### Calculated Poisson's ratio, shear modulus, bulk modulus and density of states near the Fermi level across crystals of two elements

For 7 crystals of two elements, the table gives the Poisson's ratio, shear modulus, bulk modulus and density of states near the Fermi level that VASP yields at the rev-vdW-DF2 level.

```
crystal	structure	Poisson's ratio	shear modulus (GPa)	bulk modulus (GPa)	DOS within 0.2 eV of the Fermi level (states/eV per atom)
TiTe2	P6_3/mmc	0.3181	13.76	33.2	0.5
RuSe2	CdI2 type	0.3659	18.83	63.9	1.3
YIn	CsCl type	0.3400	21.75	60.7	0.5
NiO	P4/nmm	0.3493	33.73	100.7	0.8
NiO	rock salt	0.3568	52.30	165.2	0.9
InN	rock salt	0.2527	98.81	166.8	0.0
AlCo	CsCl type	0.2479	112.70	186.0	0.4
```

Crystals with a higher Poisson's ratio mostly have a higher density of states near the Fermi level as well. One exception involves InN and AlCo. The Poisson's ratio of InN is higher (0.2527 against 0.2479), but its density of states near the Fermi level is lower (0.0 states/eV per atom against 0.4 states/eV per atom).